## Volume per atom and net spin moment per atom for a set of crystals of space group P4/mmm

Table 1 lists the volume per atom and net spin moment per atom of 9 crystals of space group P4/mmm, calculated at the r2SCAN level with VASP 6.6.1. From the formula alone, the mean atomic mass is fixed, so it is not a computed result.

```
crystal     volume per atom (Å³)  net moment per atom (μB)  mean atomic mass (u)
Fe6CoPt                   12.251                       2.4                    74
Fe2CoNi4Pd                11.504                       1.4                    64
ScMnS2                    17.565                       1.1                    41
MnAlCo2                   11.376                       1.0                    50
MnNi6Sn                   11.903                       0.7                    66
FeNi6Sn                   11.743                       0.7                    66
Hf3CrN4                   11.080                       0.4                    80
Ni6PtSn                   12.242                       0.3                    83
EuPb3                     29.715                       0.0                   193
```

Among the crystals listed, the largest net spin moment per atom is found for Fe6CoPt, at 2.4 μB, while EuPb3 has the smallest, at 0.0 μB. There is a clear tendency for the mean atomic mass to be lower in crystals whose net spin moment per atom is larger. One departure from this trend involves Fe6CoPt and MnAlCo2: although the net spin moment per atom of Fe6CoPt is larger (2.4 μB versus 1.0 μB), its mean atomic mass, 74 u, is higher than that of MnAlCo2, 50 u. Averaged over the 3 crystals that contain cobalt, the net spin moment per atom is 1.6 μB. The remaining ones average 0.5 μB.